## Surface energy and mean nearest-neighbour distance calculated for films that contain indium

We report here the surface energy and mean nearest-neighbour distance of 13 films that contain indium, as calculated at the SevenNet-l3i5 level in SevenNet 0.13.0.

\begin{tabular}{lrrrr}
\hline
crystal & crystal structure & film & surface energy (J/m²) & mean nearest-neighbour distance (Å) \\
\hline
InSb(10-10) & wurtzite & 16.2 Å & 0.275 & 2.8552 \\
InAu3O2(0001) & R-3m & 6.8 Å & 0.111 & 2.0840 \\
AlGa2InP4(010) & Cm & 4.0 Å & 0.543 & 2.3506 \\
AlGaInP3(11-20) & P3m1 & 4.0 Å & 0.561 & 2.3542 \\
InP(110) & zinc blende & 6.3 Å & 0.582 & 2.5637 \\
ScInCdO4(11-20) & R3m & 5.2 Å & 0.974 & 2.0679 \\
LaInCu2(110) & Heusler & 4.8 Å & 0.640 & 2.7258 \\
Li2LuIn(110) & Heusler & 7.2 Å & 0.680 & 2.8514 \\
In2Ni3Bi2(001) & C2/m & 10.4 Å & 0.520 & 2.5861 \\
In3Ni2(10-10) & P-3m1 & 11.3 Å & 0.949 & 2.6042 \\
Al3In2As5(100) & I-4m2 & 8.3 Å & 0.541 & 2.5152 \\
YScInN3(010) & Imm2 & 7.0 Å & 0.851 & 2.3022 \\
LaInCu2O4(010) & C2/m & 3.6 Å & 0.526 & 1.8967 \\
\hline
\end{tabular}

The mean nearest-neighbour distance gives no useful indication of the surface energy for the crystals listed here. At 0.974 J/m², the surface energy of ScInCdO4(11-20) is the highest in the set. The lowest value, 0.111 J/m², belongs to InAu3O2(0001). In2Ni3Bi2(001) and In3Ni2(10-10) are almost indistinguishable in mean nearest-neighbour distance (2.5861 Å against 2.6042 Å), yet their surface energy differs substantially, being 0.520 J/m² for In2Ni3Bi2(001) and 0.949 J/m² for In3Ni2(10-10).